## Table of mean nearest-neighbour distance, Poisson's ratio and Young's modulus across crystals that contain zirconium

This memo covers 7 crystals that contain zirconium. Their mean nearest-neighbour distance, Poisson's ratio and Young's modulus come from r2SCAN+D3(BJ)-ATM calculations run in the unnamed code and are given in the table that follows.

| crystal | mean nearest-neighbour distance (Å) | Poisson's ratio | Young's modulus (GPa) |
|---|---|---|---|
| ZrHfO4 (Cmmm) | 2.0888 | 0.2988 | 268.97 |
| ZrHf3N4 (Cmmm) | 2.2499 | 0.2553 | 412.24 |
| ZrC (rock salt) | 2.3504 | 0.2017 | 419.15 |
| ZrSi3O8 (P2/m) | 1.8098 | 0.2485 | 428.64 |
| Zr3TaC4 (Pm-3m) | 2.3150 | 0.1992 | 471.94 |
| ZrTaC2 (P4/mmm) | 2.2721 | 0.2056 | 507.43 |
| ZrTa3C4 (Pm-3m) | 2.2538 | 0.2055 | 559.59 |

In most rows, a higher Poisson's ratio is paired with a smaller mean nearest-neighbour distance. Treat this as a tendency, not a rule. A counterexample: ZrHfO4 (Poisson's ratio 0.2988, mean nearest-neighbour distance 2.0888 Å) and ZrSi3O8 (Poisson's ratio 0.2485, mean nearest-neighbour distance 1.8098 Å). The Poisson's ratio of ZrHfO4 is higher, yet its mean nearest-neighbour distance is larger. The mean nearest-neighbour distance spans a range from 1.8098 Å for ZrSi3O8 up to 2.3504 Å for ZrC.